Log entry, films with (100) faces that contain tin: mean nearest-neighbour distance and work function

We ran PBEsol calculations in GPAW 26.7.0 on 15 films with (100) faces that contain tin and collected their mean nearest-neighbour distance and work function in the table below.

| crystal | crystal structure | film | mean nearest-neighbour distance (Å) | work function (eV) |
|---|---|---|---|---|
| Ag2SnTe3(100) | Imm2 | 6.8 Å | 2.71 | 4.97 |
| Cu3Sn(100) | Pmmn | 6.4 Å | 2.61 | 4.69 |
| Li2Sn5(100) | P4/mbm | 10.2 Å | 2.96 | 3.88 |
| CuAgPdSn(100) | Pmn2_1 | 4.5 Å | 2.66 | 4.48 |
| Si2GeSnC2(100) | Imm2 | 6.2 Å | 1.99 | 4.74 |
| Sn(100) | I4_1/amd | 8.7 Å | 2.97 | 4.23 |
| Ta2AlGa4Sn(100) | – | 8 Å, Sn at the surface | 2.70 | 4.36 |
| Tl2NiSnTe4(100) | I-42m | 8.4 Å | 2.73 | 4.73 |
| Si2Ge2SnC(100) | Imm2 | 5.4 Å | 2.17 | 4.74 |
| Rh2Sn(100) | Pnma | 8.3 Å | 2.59 | 4.50 |
| Al3Sn(100) | I4/mmm | 8.5 Å | 2.89 | 4.31 |
| Tl2SnPbTe4(100) | C2/m | 14.8 Å | 3.02 | 4.18 |
| Ge3Sn3Te2O10(100) | – | 10 Å, Te at the surface | 2.05 | 4.71 |
| Cu2AgSn(100) | Pmn2_1 | 4.4 Å | 2.62 | 4.64 |
| BaAu2Sn2(100) | P4/nmm | 4.8 Å | 2.83 | 3.40 |

- The mean nearest-neighbour distance and the work function mostly move in opposite directions here, with a few crystals out of step.
- An exception to watch for is Ag2SnTe3(100). Its mean nearest-neighbour distance of 2.71 Å is above the 2.59 Å of Rh2Sn(100), and still its work function (4.97 eV) is larger than that of Rh2Sn(100) (4.50 eV).
- The work function ranges from 3.40 eV for BaAu2Sn2(100) up to 4.97 eV for Ag2SnTe3(100).